The table below lists 7 crystals of space group Pm-3m with their density of states near the Fermi level and transverse speed of sound. All values were calculated with r2SCAN+rVV10 in VASP.

```
crystal  DOS within 0.2 eV of the Fermi level (states/eV per atom)  transverse speed of sound (km/s)
TiO                                                            0.8                             2.659
LaRh3B                                                         0.7                             2.644
Y3InO                                                          0.6                             2.934
La3InO                                                         0.6                             2.440
NbO                                                            0.3                             4.710
LaB6                                                           0.1                             5.420
YB6                                                            0.1                             4.820
```

On the whole, a higher density of states near the Fermi level tends to come with a lower transverse speed of sound. TiO and La3InO go against this tendency. With a density of states near the Fermi level of 0.8 states/eV per atom, TiO is above La3InO (0.6 states/eV per atom), while the transverse speed of sound of TiO, 2.659 km/s, is higher than that of La3InO, 2.440 km/s. If you take only the 3 crystals that contain boron, the mean density of states near the Fermi level is 0.3 states/eV per atom, compared with 0.6 states/eV per atom for the rest.